Calculated with PET-OMAD-S in UPET, the density, entropy at 298 K and Poisson's ratio of 10 crystals that contain antimony are collected in the table below.

```
crystal      structure  density (g/cm³)  entropy at 298 K (J/(K·mol of atoms))  Poisson's ratio
MoSb           WC type             9.47                                   31.8           0.2877
Ga4SbAs2P          R3m             5.16                                   33.2           0.2609
Mg2Ag2BiSb       P-4m2             7.03                                   42.4           0.3854
AlGa3Sb4         P-43m             5.23                                   37.6           0.2646
Ba2SbCl           R-3m             4.65                                   50.1           0.2640
AlIn2Sb3          Imm2             5.28                                   40.6           0.2867
Nb6SnSb           Pm-3             9.16                                   34.3           0.3132
AlGa2Sb3         I-4m2             5.12                                   37.1           0.2625
In4SbAs2P          R3m             5.45                                   38.8           0.3029
Mg4Ag4Bi3Sb      P-43m             7.40                                   43.4           0.3808
```

At 9.47 g/cm³, the density of MoSb is the highest in the set, and at 4.65 g/cm³, that of Ba2SbCl is the lowest. In most pairs, the crystal with the higher Poisson's ratio also has the higher density. The tendency fails for Mg2Ag2BiSb and MoSb. Although Mg2Ag2BiSb has the higher Poisson's ratio, 0.3854 against 0.2877, its density of 7.03 g/cm³ is lower than the 9.47 g/cm³ of MoSb. The comparison of Ba2SbCl with Ga4SbAs2P gives one more exception. Although Ba2SbCl has the higher Poisson's ratio (0.2640 against 0.2609), its density is lower than that of Ga4SbAs2P (4.65 g/cm³ against 5.16 g/cm³). Averaged over the 3 crystals that contain gallium, the density is 5.17 g/cm³, against 6.92 g/cm³ for the rest.